# Summary of maximum gap near the Fermi level and defect formation energy across selenium interstitials

I've put the maximum gap near the Fermi level and defect formation energy of 11 selenium interstitials into the table below. The figures come from PBE+D3(BJ) calculations run in the unnamed plane-wave code.

| crystal | crystal structure | defect | max. gap near the Fermi level (eV) | defect formation energy (eV) |
|---|---|---|---|---|
| WMoSe3S | Cm | Se interstitial, cell of 25 atoms | 0.325 | 3.2 |
| WSeS | C2/m | Se interstitial, cell of 25 atoms | 0.611 | 3.0 |
| WMo3Se8 | P-6m2 | Se interstitial, cell of 37 atoms | 0.473 | 2.4 |
| HfSeS | P3m1 | Se interstitial, +1.5% biaxial strain in the (0001) plane, cell of 28 atoms | 0.814 | 2.1 |
| Se | P3_121 | Se interstitial, cell of 28 atoms | 0.394 | 1.7 |
| Ga2TeSe | P-6m2 | Se interstitial, cell of 33 atoms | 0.411 | 1.6 |
| SiSe2 | Ibam | Se interstitial, cell of 49 atoms | 1.476 | 1.4 |
| GaIn3TeSe3 | P3m1 | Se interstitial, cell of 33 atoms | 0.372 | 1.4 |
| InSe | P6_3/mmc | Se interstitial, −4.5% biaxial strain in the (0001) plane, cell of 33 atoms | 1.012 | 1.2 |
| GaSe | R3m | Se interstitial, +2% biaxial strain in the (0001) plane, cell of 65 atoms | 0.253 | 0.7 |
| Al6Se5S | Cm | Se interstitial, cell of 37 atoms | 1.281 | -0.4 |

There is no obvious link between the maximum gap near the Fermi level and the defect formation energy here. The maximum gap near the Fermi level ranges from 0.253 eV for the Se interstitial in GaSe up to 1.476 eV for the Se interstitial in SiSe2.

These are neutral defects, and the energies are for atoms swapped with the pure elements.